We calculate the lattice parameter a and minimum direct gap of 10 crystals with the zinc-blende structure with vdW-DF-cx, running VASP 6.6.1, and collect the results in this table. Unlike the other columns, the mean atomic mass follows from the formula rather than from the calculations.

```
crystal  mean atomic mass (u)   a (Å)  minimum direct gap (eV)
CdSe                     95.7  6.1146                    0.470
HfC                      95.3  5.0085                    0.203
InP                      72.9  5.8964                    0.535
GaAs                     72.3  5.6797                    0.353
BeTe                     68.3  5.6455                    3.671
SnC                      65.4  5.0486                    0.704
GaP                      50.3  5.4497                    1.794
GaN                      41.9  4.5051                    1.727
TiC                      29.9  4.6997                    0.380
SiC                      20.0  4.3686                    4.499
```

Crystals with a higher mean atomic mass mostly have a larger lattice parameter a as well. HfC and BeTe run against this tendency: HfC has the higher mean atomic mass (95.3 u against 68.3 u), yet its lattice parameter a is smaller (5.0085 Å against 5.6455 Å).